### Calculated defect formation energy and maximum shift of a host atom for point defects in crystals that contain titanium

The table lists defect formation energy and maximum shift of a host atom for 10 point defects in crystals that contain titanium. All values are calculated with SevenNet-0 in SevenNet.

| crystal | crystal structure | defect | defect formation energy (eV) | max. shift of a host atom (Å) |
|---|---|---|---|---|
| Ti4CN3 | R-3m | Ti vacancy (next to 3 C and 3 N), cell of 31 atoms | 5.08 | 0.10 |
| Ti | hcp | Ti vacancy, +2.4% biaxial strain in the (0001) plane, cell of 35 atoms | 1.57 | 0.10 |
| Ti4Nb3Al9 | P4/mmm | Al-on-Ti antisite (site 2 of 3), cell of 32 atoms | -0.21 | 0.05 |
| TiIrO4 | Cmmm | Ti-on-Ir antisite, cell of 24 atoms | -7.03 | 0.07 |
| Ba2ZrTiO6 | Amm2 | O vacancy (next to 1 Ti), cell of 29 atoms | 5.16 | 0.42 |
| ZrTi3Si4 | Pm | Zr-on-Ti antisite (site 2 of 3), cell of 32 atoms | -0.02 | 0.09 |
| ZrTi3N4 | Pm-3m | Zr-on-Ti antisite, cell of 32 atoms | 0.32 | 0.06 |
| ZrHf2TiO8 | I-42m | Hf vacancy, cell of 23 atoms | 15.89 | 0.49 |
| TiSi3C4 | P3m1 | C vacancy (site 3 of 4), cell of 31 atoms | 2.57 | 0.25 |
| Ti4C3N | Pm-3m | N-on-C antisite, cell of 32 atoms | -1.89 | 0.03 |

On the whole, the higher the defect formation energy, the larger the maximum shift of a host atom. The Al-on-Ti antisite in Ti4Nb3Al9 and the Ti-on-Ir antisite in TiIrO4 go against this. The Al-on-Ti antisite in Ti4Nb3Al9 has the higher defect formation energy (-0.21 eV against -7.03 eV) but a smaller maximum shift of a host atom (0.05 Å against 0.07 Å). The defect formation energy of the Ti vacancy in Ti4CN3 (5.08 eV) is close to that of the O vacancy in Ba2ZrTiO6 (5.16 eV), while their maximum shift of a host atom differs clearly, 0.10 Å against 0.42 Å. The energies given are for neutral defects, where atoms are exchanged with the pure elements.